**Table of shear modulus, volume per atom and elastic constant C13 for crystals of space group P4/mmm**

For each of 8 crystals of space group P4/mmm, the file records the shear modulus, volume per atom and elastic constant C13 as calculated with PBEsol using VASP 6.6.1.

| crystal | shear modulus (GPa) | volume per atom (Å³) | C13 (GPa) |
|---|---|---|---|
| Ga2FePt | 50.3 | 13.00 | 163 |
| BaAlS2F | 56.5 | 18.72 | 53 |
| TaNbSi2 | 65.8 | 16.58 | 48 |
| NbRu2Mo | 81.3 | 14.86 | 256 |
| Ti2MnCo | 82.1 | 12.56 | 112 |
| ZrVB2 | 112.6 | 11.95 | 67 |
| HfNbN2 | 163.3 | 10.91 | 125 |
| LuAlN2 | 165.5 | 11.11 | 108 |

The values of volume per atom span from 10.91 Å³ (HfNbN2) up to 18.72 Å³ (BaAlS2F). Crystals with a larger volume per atom generally have a lower shear modulus, although the pattern is not without exceptions. One counter-example is TaNbSi2, whose volume per atom of 16.58 Å³ is larger than the 13.00 Å³ of Ga2FePt. Even so, its shear modulus is higher, at 65.8 GPa compared with 50.3 GPa.